## Results for crystals of two elements: formation energy and elastic constant C11

For 11 crystals of two elements, the formation energy and elastic constant C11 were calculated with optB88-vdW using CP2K 2026.2, and the results are given below.

| crystal | formation energy (eV/atom) | C11 (GPa) |
|---|---|---|
| InSe (P-6m2) | −0.5259 | 60 |
| InSe (R3m) | −0.5266 | 61 |
| PtS2 (CdI2 type) | −0.5840 | 205 |
| WTe2 (P6_3/mmc) | 0.0265 | 124 |
| HfRu (CsCl type) | −0.8611 | 380 |
| TaAs (rock salt) | 0.0588 | 349 |
| NbMo3 (P4/mmm) | −0.0784 | 425 |
| HfS2 (CdI2 type) | −1.8738 | 146 |
| TiRu (CsCl type) | −0.7838 | 419 |
| SnS2 (CdI2 type) | −0.4816 | 117 |
| RuSi (CsCl type) | −0.4102 | 474 |

Of all entries, RuSi has the highest elastic constant C11, at 474 GPa, and InSe (P-6m2) the lowest, at 60 GPa. No clear relation between the elastic constant C11 and the formation energy is seen in this table. The 3 crystals that contain ruthenium have a mean elastic constant C11 of 424 GPa, the remaining ones a mean of 186 GPa.